Listed here are 9 crystals that contain selenium together with their mean nearest-neighbour distance and density, as calculated in GPAW at the LDA level. Unlike the other columns, the mean atomic mass is fixed by the formula and was not calculated.

```
crystal       structure  mean nearest-neighbour distance (Å)  mean atomic mass (u)  density (g/cm³)
Hf2TeSeS2          P3m1                                2.584                   105            7.561
GeSeS        I2_12_12_1                                2.272                    61            4.311
Na2H2SeO             Pm                                1.573                    24            2.725
MoSe2          P6_3/mmc                                2.501                    85            7.266
ZnCdHgSe3          Imm2                                2.515                   103            6.717
Sn2SeS           P4/mmm                                2.895                    87            5.962
MgSe        zinc blende                                2.541                    52            3.393
InSe             I4/mmm                                2.635                    97            6.859
Ca2Zn2SeS3         P3m1                                2.395                    48            3.289
```

The mean nearest-neighbour distance is largest for Sn2SeS, at 2.895 Å, and smallest for Na2H2SeO, at 1.573 Å. Where the mean nearest-neighbour distance is larger, the mean atomic mass is usually higher too, although the relation is not strict. Sn2SeS and Hf2TeSeS2 run against this trend. The mean nearest-neighbour distance of Sn2SeS is larger (2.895 Å versus 2.584 Å), while its mean atomic mass is lower (87 u versus 105 u). MoSe2 and MgSe have almost the same mean nearest-neighbour distance (2.501 Å and 2.541 Å) but clearly different values of mean atomic mass (85 u and 52 u).